Included here are 8 crystals of space group Imm2, each with its density and mean nearest-neighbour distance. The calculations were carried out in UPET at the PET-MAD-S 1.6 level.

```
crystal        density (g/cm³)  mean nearest-neighbour distance (Å)
Al6InAs2N5                4.26                                2.006
HfMo4CN4                  9.74                                2.133
Ga2BAs3                   5.37                                2.212
Al2Ga3As3P2               4.18                                2.397
GaIn2P3                   4.57                                2.428
Na3LiAgBr2Cl3             3.32                                2.771
Cs2NF                     4.61                                2.889
ZnTl3                    10.33                                2.941
```

ZnTl3 has the largest mean nearest-neighbour distance of all entries, at 2.941 Å. At the other end is Al6InAs2N5, with 2.006 Å. There is no discernible trend connecting density with mean nearest-neighbour distance in this set.

These calculations do not show whether all of these crystals can be made, and some of them exist only on paper.